# Films that contain antimony: work function and surface energy

The table lists 14 films that contain antimony with their work function and surface energy. All values were calculated with PBEsol in GPAW.

```
crystal            crystal structure    film  work function (eV)  surface energy (J/m²)
AuSn2Sb2(100)                   Aea2   9.9 Å                4.25                  0.298
BiSb(001)                       P2/c   9.6 Å                4.33                  0.326
VSb2(101)                     I4/mcm   4.2 Å                4.21                  0.966
YSb(001)                   rock salt  12.2 Å                4.16                  0.642
InBiSbAs(11-20)                  R3m   6.2 Å                4.14                  0.448
Al2GaSb3(010)                   Imm2   6.5 Å                4.84                  0.681
Ga3SbS4(100)                  I4/mmm  10.8 Å                4.08                  0.268
Ni3Sb4(001)                     C2/m  10.4 Å                4.52                  0.397
Mn2Sb(100)                    P4/nmm   3.9 Å                4.24                  1.321
Na2Li4InSb(10-10)               R-3m   5.6 Å                2.94                  0.524
ScNi2Sb(110)                 Heusler   6.5 Å                4.00                  1.287
Na3Sb(10-10)                P6_3/mmc   9.2 Å                3.14                  0.655
TaNbSb2(100)                    Imm2   9.2 Å                4.55                  2.004
Ca4SbAsO(100)                   I4mm  11.4 Å                3.11                  0.912
```

Of all the crystals here, Al2GaSb3(010) has the largest work function: 4.84 eV. At the other end sits Na2Li4InSb(10-10), with 2.94 eV. Knowing the surface energy of a crystal here does not help to guess its work function.